Single layers: ionisation energy and electron affinity

The following table holds 9 single layers. For each of them the ionisation energy and electron affinity were calculated with r2SCAN, and the program used was GPAW. The crystal structures used here had been relaxed beforehand with rev-vdW-DF2.

```
crystal  ionisation energy (eV)  electron affinity (eV)
WO2                         6.7                   5.121
PtSe2                       6.0                   4.415
WS2                         5.9                   3.892
MoTe2                       5.0                   3.797
GaSe                        6.1                   3.640
WTe2                        4.8                   3.567
WSe2                        5.3                   3.546
GeSe                        4.6                   3.316
GeS                         5.2                   3.250
```

- There is a tendency for the electron affinity and the ionisation energy to rise together: crystals with a larger electron affinity usually have a higher ionisation energy.
- WS2 and GaSe go against this. Although WS2 has the larger electron affinity of the two (3.892 eV and 3.640 eV), its ionisation energy of 5.9 eV is lower than the 6.1 eV of GaSe.
- The same kind of exception appears with MoTe2 and WSe2. Here MoTe2 is the one with the larger electron affinity, 3.797 eV as opposed to 3.546 eV, yet the ionisation energy of MoTe2, 5.0 eV, is lower than the 5.3 eV found for WSe2.
- The electron affinity is largest for WO2, at 5.121 eV, and smallest for GeS, at 3.250 eV.